## Crystals of space group P4/mmm that contain nickel compared by mean nearest-neighbour distance and density

Calculations with LDA in Quantum ESPRESSO 7.5 provided the mean nearest-neighbour distance and density of 6 crystals of space group P4/mmm that contain nickel, which are summarized in the table below. Note on the table: the mean atomic mass follows from the formula and is not an output of the calculations.

```
crystal,mean nearest-neighbour distance (Å),mean atomic mass (u),density (g/cm³)
In2CoNi,2.638,86.82,10.170
NiPd,2.565,82.56,11.184
Ga2CoNi,2.447,64.27,9.451
ZnNi,2.453,62.04,9.295
Co2NiSi3,2.366,43.47,7.021
Al2CoNi,2.432,42.90,6.390
```

The mean atomic mass and the density tend to rise together: a higher mean atomic mass usually comes with a higher density. Against this trend, In2CoNi has a higher mean atomic mass than NiPd (86.82 u versus 82.56 u), and still the density of In2CoNi is lower: 10.170 g/cm³ against 11.184 g/cm³. Although the atoms of In2CoNi are heavier than those of NiPd, In2CoNi is the less dense of the two. This follows from the volume per atom, which is 14.18 Å³ for In2CoNi and 12.26 Å³ for NiPd. Since density is mean atomic mass over volume per atom, the larger volume outweighs the heavier atoms.

The densities here are likely slightly too high, because LDA usually gives volumes slightly smaller than measured.